## Maximum atomic spin moment and gap between filled and empty levels for point defects in crystals that contain silicon

Calculated maximum atomic spin moment and gap between filled and empty levels for 9 point defects in crystals that contain silicon are given in the table. The calculations used PBEsol as implemented in VASP.

| crystal | crystal structure | defect | max. spin moment of an atom (μB) | gap between filled and empty levels (eV) |
|---|---|---|---|---|
| Si3GeO8 | P-4 | As-doped, cell of 24 atoms | 0.389 | 1.069 |
| Li2BeSiO4 | C222_1 | 12.5% F | 0.258 | 0.635 |
| LiInSi2O6 | C2/c | Sb-doped, cell of 40 atoms | 0.226 | 0.436 |
| TiSi6C7 | R3m | 4.76% B | 0.275 | 0.257 |
| CaFeSi2O6 | C2/c | 4.17% N | 3.723 | 0.127 |
| FeSi | P2_13 | 25% Mn | 0.576 | 0.000 |
| Si5GeN8 | I-4 | Al-doped, cell of 28 atoms | 0.080 | 0.000 |
| Ge2SiN4 | I-42d | Ga-doped, cell of 28 atoms | 0.074 | 0.000 |
| SiGe | zinc blende | Co-doped, cell of 32 atoms | 0.661 | 0.000 |

The maximum atomic spin moment does not follow the gap between filled and empty levels in any recognisable pattern here. At the upper end of the maximum atomic spin moment values is CaFeSi2O6 with 4.17% N with 3.723 μB. At the lower end is Ga-doped Ge2SiN4 with 0.074 μB.